Calculated gap between filled and empty levels and substitution energy of point defects in crystals that contain oxygen

Listed below are 10 point defects in crystals that contain oxygen together with their gap between filled and empty levels and substitution energy. These quantities were computed at the r2SCAN level, and VASP 6.6.1 was used for all calculations.

```
crystal    crystal structure                      defect  gap between filled and empty levels (eV)  substitution energy (eV)
ZrHf3O8                I-42m  Si-doped, cell of 24 atoms                                     4.510                     3.188
AlAgO2                Pna2_1  Cd-doped, cell of 32 atoms                                     0.000                     7.389
GeO2                    Pbcn   V-doped, cell of 24 atoms                                     0.701                    −2.260
Mg2ZnO3                P-3m1  Bi-doped, cell of 48 atoms                                     0.000                     9.045
Ba2In2O5                Ima2  Ga-doped, cell of 36 atoms                                     1.467                    −0.146
KNbO3                   Amm2  Ru-doped, cell of 40 atoms                                     1.295                     7.135
YTaO4                   P2/c  Ru-doped, cell of 24 atoms                                     1.219                     7.823
Si3GeO8                 Cmmm   B-doped, cell of 24 atoms                                     0.000                     6.204
PbO2                    Pa-3  Nb-doped, cell of 48 atoms                                     0.000                    −7.176
LaY2Sc3O9                 Cm  Hf-doped, cell of 30 atoms                                     0.000                     1.526
```

No clear relation between the gap between filled and empty levels and the substitution energy is apparent in this table. Among the crystals considered, Bi-doped Mg2ZnO3 has the highest substitution energy, at 9.045 eV, while the lowest substitution energy, −7.176 eV, is obtained for Nb-doped PbO2. All defects are neutral, and their energies refer to atoms exchanged with the pure elements.